Outward shift of the neighbours and gap between filled and empty levels in point defects in crystals that contain zirconium

Listed are 9 point defects in crystals that contain zirconium with their outward shift of the neighbours and gap between filled and empty levels, as calculated with r2SCAN in VASP 6.6.1.

```
crystal      crystal structure                                                      defect  mean outward shift of neighbours (Å)  gap between filled and empty levels (eV)
ZrHfGe2O8                  I-4           Hf-on-Ge antisite (site 1 of 2), cell of 24 atoms                                 0.178                                      4.85
ZrSnS4                    Imma  Sn-on-S antisite (next to 2 Sn and 1 Zr), cell of 24 atoms                                 0.087                                      0.76
ZrSi3GeSnN8                R3m                         Ge-on-Si antisite, cell of 28 atoms                                 0.064                                      1.51
ZrPtSi                    Pnma                         Si-on-Pt antisite, cell of 24 atoms                                 0.002                                      0.00
Zr2HfTiO8                  I-4           Hf-on-Zr antisite (8-fold site), cell of 24 atoms                                -0.017                                      3.82
ZrHfSe4                      –                  Hf-on-Zr antisite, sheet, cell of 24 atoms                                -0.024                                      0.97
ScZrAgS4                  Imma                                Ag vacancy, cell of 27 atoms                                -0.038                                      0.00
Zr2HfS6                  P-3m1    S vacancy (next to 3 Hf, 3 S and 1 Zr), cell of 35 atoms                                -0.178                                      0.00
SrZrN2                    R-3m                         Zr-on-Sr antisite, cell of 52 atoms                                -0.304                                      0.00
```

Crystals that contain hafnium, 4 in number, average a gap between filled and empty levels of 2.41 eV, the others 0.45 eV. A larger gap between filled and empty levels tends to go with a larger outward shift of the neighbours. The Hf-on-Zr antisite in Zr2HfTiO8 departs from this: its gap between filled and empty levels is larger than that of the Sn-on-S antisite in ZrSnS4 (3.82 eV against 0.76 eV), yet its outward shift of the neighbours is smaller (-0.017 Å against 0.087 Å).